Surface energy and mean nearest-neighbour distance of films that contain cobalt

For 6 films that contain cobalt, the table gives the surface energy and mean nearest-neighbour distance. These values come from calculations with PET-OMat-S, carried out in UPET.

```
crystal	crystal structure	film	surface energy (J/m²)	mean nearest-neighbour distance (Å)
CoCu3Ag(010)	Imm2	5.5 Å	1.514	2.54
AlCoAg(100)	I4mm	7.2 Å	1.643	2.46
CoGe(100)	C2/m	17.1 Å	1.654	2.38
CoPd(100)	C2/m	4.4 Å	1.538	2.47
MnCo2Si(110)	Heusler	5.9 Å	2.158	2.39
Co2Ni(110)	I4/mmm	8.6 Å	2.532	2.43
```

The largest mean nearest-neighbour distance in the table belongs to CoCu3Ag(010), at 2.54 Å, and the smallest to CoGe(100), at 2.38 Å. If we compare the mean nearest-neighbour distance with the surface energy, the one generally rises as the other falls, though not in every case. Co2Ni(110) does not fit this tendency: its mean nearest-neighbour distance is larger than that of CoGe(100) (2.43 Å against 2.38 Å), yet its surface energy is higher (2.532 J/m² against 1.654 J/m²).